The table lists work function and density of states near the Fermi level for 17 films with (010) faces, all calculated with WC in GPAW 26.7.0. Before these calculations, all crystal structures had been relaxed with PBEsol.

| crystal | crystal structure | film | work function (eV) | DOS within 0.2 eV of the Fermi level (states/eV per atom) |
|---|---|---|---|---|
| PtRhO4(010) | Cmmm | 6.4 Å | 6.74 | 0.66 |
| Pt2SiGe(010) | Pmc2_1 | 12.1 Å | 4.70 | 0.45 |
| TiW(010) | Cmmm | 11.3 Å | 4.71 | 1.38 |
| In3AuSn(010) | Cm | 7.0 Å | 4.09 | 0.40 |
| FeB4(010) | Pnnm | 7.9 Å | 5.83 | 0.33 |
| Hf3W3S2O10(010) | – | 10 Å, S at the surface | 4.25 | 0.59 |
| ZrWSi(010) | Ima2 | 12.5 Å | 3.47 | 0.79 |
| Ta2Se2O3(010) | – | 13 Å, Se at the surface | 4.31 | 0.38 |
| TiPtSi2(010) | P2_1/m | 3.7 Å | 4.55 | 0.61 |
| HfWO4(010) | – | 10 Å, O at the surface | 3.61 | 0.66 |
| Fe2Co3W(010) | – | 12 Å, W at the surface | 4.95 | 1.21 |
| Y2Mn2AlSb(010) | Amm2 | 7.9 Å | 3.43 | 0.85 |
| FeCoB(010) | Ima2 | 7.5 Å | 3.49 | 0.85 |
| Hf3W3Se2O10(010) | – | 10 Å, Se at the surface | 4.02 | 0.63 |
| FeCo(010) | – | 12 Å, Fe at the surface | 5.03 | 0.96 |
| TiAl2(010) | Cmmm | 6.0 Å | 4.31 | 0.43 |
| Ta2S2O3(010) | – | 13 Å, S at the surface | 4.33 | 0.28 |

Plotted against each other, density of states near the Fermi level and work function scatter without a clear trend in this set. The 3 crystals that contain cobalt have a mean density of states near the Fermi level of 1.01 states/eV per atom, against 0.60 states/eV per atom for the rest. Looking down the density of states near the Fermi level column, the values run from 0.28 states/eV per atom for Ta2S2O3(010) to 1.38 states/eV per atom for TiW(010).